**Screening of crystals that contain silicon by minimum direct gaps**

For this screening we calculated the minimum direct gaps of 14 crystals that contain silicon using revTPSS as implemented in VASP, and the results are collected in the table. All calculations start from structures relaxed earlier with PBEsol. Unlike the other columns, the mean atomic mass is taken straight from the formula.

| crystal | minimum direct gap (eV) | mean atomic mass (u) |
|---|---|---|
| SiGe (zinc blende) | 1.8 | 50.4 |
| HfSi2SnO8 (Immm) | 2.7 | 40.1 |
| SiGeSnN4 (Pm) | 1.8 | 39.4 |
| Si3Ge (R3m) | 1.2 | 39.2 |
| SiGeSn2O8 (Cmm2) | 1.7 | 38.8 |
| SnSiO4 (Cmmm) | 2.3 | 35.1 |
| SnSiO4 (P2_1/c) | 2.3 | 35.1 |
| ZrSiO4 (P2) | 4.9 | 30.6 |
| MgSiP2 (I-42d) | 1.2 | 28.6 |
| MgSiN2 (Pna2_1) | 4.5 | 20.1 |
| Si3N4 (P6_3/m) | 4.6 | 20.0 |
| SiO2 (rutile) | 5.6 | 20.0 |
| SiO2 (P2_13) | 6.0 | 20.0 |
| SiO2 (P2_1) | 6.0 | 20.0 |

- For the 4 entries that contain germanium, the mean minimum direct gap comes to 1.6 eV, while the remaining crystals average 4.0 eV.
- As a rule, though not without exceptions, a crystal with a larger minimum direct gap in this table has a lower mean atomic mass.
- Not every crystal fits, though. HfSi2SnO8 has a minimum direct gap of 2.7 eV against 1.2 eV for MgSiP2, but its mean atomic mass, at 40.1 u, is higher than the 28.6 u of MgSiP2.